### Crystals of space group P4/mmm: longitudinal speed of sound, bulk modulus and shear modulus

Using PBEsol in VASP, we obtain the longitudinal speed of sound, bulk modulus and shear modulus of 15 crystals of space group P4/mmm. The table below lists the results.

```
crystal    longitudinal speed of sound (km/s)  bulk modulus (GPa)  shear modulus (GPa)
TaWC2                                   6.567              367.49               216.55
Ca2TiSiO6                               9.649              202.33               132.00
Al3Rh2Ru                                6.811              215.01               123.04
Al2CoOs                                 6.178              221.82               120.89
Y2ScAlO6                                8.165              191.93               112.46
CaCdO2                                  6.126              128.01                66.31
HfTaGe2                                 4.479              145.72                62.62
WS2O                                    6.432              136.75                62.40
NbSF2                                   6.971              109.89                46.02
Sc2SbAs                                 5.121               79.96                45.10
CdFeO2                                  5.542              164.13                42.33
NiSi                                    5.944              195.91                26.68
In2TeSe                                 3.543               52.46                23.75
LiMg                                    6.103               26.18                16.79
K2BrF                                   3.605               19.09                10.50
```

The bulk modulus ranges from 19.09 GPa for K2BrF to 367.49 GPa for TaWC2. On the whole, the shear modulus rises with the bulk modulus, with some exceptions. Compared with CaCdO2, NiSi has a higher bulk modulus, 195.91 GPa against 128.01 GPa, but a shear modulus that is lower, 26.68 GPa against 66.31 GPa.